**Calculated band gaps of crystals that contain oxygen**

This table gives calculated band gaps for 10 crystals that contain oxygen. The calculations used PBEsol and were run in FLEUR. Mean atomic masses were taken from the formulas rather than calculated.

| crystal | band gap (eV) | mean atomic mass (u) |
|---|---|---|
| Ti4In2SiO (P-3m1) | 0.00 | 58.1 |
| InNi2BiO6 (R3) | 0.00 | 53.7 |
| YVO3 (cubic perovskite) | 0.00 | 37.6 |
| Sr2TiMnO6 (P4/mmm) | 0.00 | 37.4 |
| SrFeO2 (P4/mmm) | 0.00 | 43.9 |
| NiSnBi2O6 (R3) | 0.85 | 69.1 |
| SnO2 (I4_1/amd) | 1.50 | 50.2 |
| ZrTi2O6 (P-3m1) | 1.56 | 31.4 |
| CaTiO3 (Amm2) | 2.24 | 27.2 |
| KBaHfNbO6 (F-43m) | 2.43 | 54.4 |

The mean atomic mass does not follow the band gap in any clear way.